For 18 crystals of space group P-4m2 that contain sulfur, the lattice parameter a and maximum zone-centre phonon frequency without LO shift were calculated with MACE-MPA-0 using MACE 0.3.16 and are given below.

```
crystal    a (Å)  max. phonon at Γ, no LO shift (cm⁻¹)
Pb2SeS      4.78                                   195
HgPbS2      4.45                                   217
Zr3HfS8     4.41                                   330
ZrSnS4      4.39                                   299
Hf3SnS8     4.37                                   320
Zr2HfGeS8   4.37                                   324
ZrHf2NbS8   4.37                                   321
Zr2HfVS8    4.35                                   323
HfNbS4      4.34                                   274
Zr2HfSiS8   4.32                                   345
HfTiS4      4.28                                   329
CdHgS2      4.23                                   255
Mg2SeS      4.15                                   296
CuHgTeS     4.12                                   250
CdZnS2      4.00                                   288
La2MoSbS2   3.96                                   217
Al3CuP2S2   3.84                                   446
ZrSO        3.80                                   439
```

Of the crystals listed, Pb2SeS has the largest lattice parameter a (4.78 Å) and ZrSO the smallest (3.80 Å). No clear link between the lattice parameter a and the maximum zone-centre phonon frequency without LO shift is apparent in these data.